The table lists the mean nearest-neighbour distance and band gap of 10 crystals that contain indium, calculated with PBE+D3(BJ) in the unnamed plane-wave code. No calculation is needed for the mean atomic mass, which follows from the formula.

```
crystal	mean nearest-neighbour distance (Å)	mean atomic mass (u)	band gap (eV)
Al2GaIn3Se3S3 (Cm)	2.4866	66.77	1.04
InSb3S6 (R3m)	2.6713	67.25	0.43
Ga2In2TeS3 (R3m)	2.5197	74.11	0.00
InSb3Se6 (R3m)	2.8022	95.39	0.19
In8TeSe6S (Cm)	2.6527	97.00	0.30
In6Te2Se3S (Cm)	2.6568	101.09	0.29
InAuBr4 (R-3m)	2.8285	105.23	0.00
In2SbBr (Cm)	2.8471	107.83	0.39
InSb3Te6 (R3m)	3.0091	124.57	0.00
In2Bi2Te3Se3 (Cm)	2.7761	126.73	0.00
```

Where the mean atomic mass is higher, the mean nearest-neighbour distance is mostly larger too. The tendency does not hold for In8TeSe6S and InSb3S6. Although the mean atomic mass of In8TeSe6S, 97.00 u, is higher than that of InSb3S6, 67.25 u, its mean nearest-neighbour distance of 2.6527 Å is smaller than the 2.6713 Å of InSb3S6. In InSb3S6 2.6713 Å, InSb3Se6 2.8022 Å, InSb3Te6 3.0091 Å, only one element changes, down its group, and the mean nearest-neighbour distance grows with every step. Of all entries, InSb3Te6 has the largest mean nearest-neighbour distance (3.0091 Å) and Al2GaIn3Se3S3 the smallest (2.4866 Å).